Computed formation energy, volume per atom and density across crystals that contain indium

For 6 crystals that contain indium, we calculated the formation energy, volume per atom and density with PBEsol as implemented in VASP. The mean atomic mass follows from the formula alone and does not come from the calculations.

| crystal | structure | formation energy (eV/atom) | volume per atom (Å³) | density (g/cm³) | mean atomic mass (u) |
|---|---|---|---|---|---|
| Ga2InN3 | P6_3mc | -0.36 | 12.7 | 6.46 | 49.38 |
| ScGaIn6O12 | R3 | -1.92 | 12.2 | 6.75 | 49.78 |
| InNi2Ag | P-6m2 | 0.08 | 15.8 | 8.93 | 85.02 |
| In5SbAs3P | Cm | -0.16 | 28.8 | 5.48 | 95.16 |
| In3Ni | Cu3Au type | 0.19 | 19.6 | 8.55 | 100.79 |
| Zr2InCoAu | Cmmm | -0.55 | 18.2 | 10.10 | 110.63 |

Across the table, the volume per atom spans from 12.2 Å³ for ScGaIn6O12 up to 28.8 Å³ for In5SbAs3P. In most cases, the crystals with the higher mean atomic mass also have the larger volume per atom. Zr2InCoAu and In5SbAs3P run against this tendency. Zr2InCoAu has the higher mean atomic mass of the two (110.63 u against 95.16 u), yet its volume per atom is smaller (18.2 Å³ against 28.8 Å³).